**Calculated density of states near the Fermi level and Fermi velocity for a set of crystals of three elements**

Listed below are 9 crystals of three elements together with their density of states near the Fermi level and Fermi velocity. These quantities were computed with PBEsol, and the calculations were run in GPAW. The calculations rest on crystal structures obtained beforehand by relaxation with PBE+D3(BJ).

```
crystal,DOS within 0.2 eV of the Fermi level (states/eV per atom),mean Fermi velocity (×10⁵ m/s)
Ni2TeS (R3m),0.6,5.10
PtTeS (R3m),0.6,3.36
ZrTeSe (P3m1),0.3,4.43
NbSbI (P3m1),0.9,3.38
HfTeSe (P3m1),0.2,4.28
PtTeSe (P3m1),0.3,5.47
ReTeS (R3m),0.7,3.24
TiSeS (P3m1),0.3,3.72
TaTeS (R3m),1.0,2.22
```

As a rule, though with some deviations, the crystals whose density of states near the Fermi level is higher are those whose Fermi velocity is lower. Ni2TeS and TiSeS do not follow the tendency. The density of states near the Fermi level is 0.6 states/eV per atom for Ni2TeS and 0.3 states/eV per atom for TiSeS, so higher for Ni2TeS, while the Fermi velocity of Ni2TeS (5.10 ×10⁵ m/s) is higher than that of TiSeS (3.72 ×10⁵ m/s). The density of states near the Fermi level ranges from 0.2 states/eV per atom for HfTeSe to 1.0 states/eV per atom for TaTeS. Among the crystals in the table, 4 contain selenium. Their mean density of states near the Fermi level is 0.3 states/eV per atom, compared with 0.8 states/eV per atom for the remainder.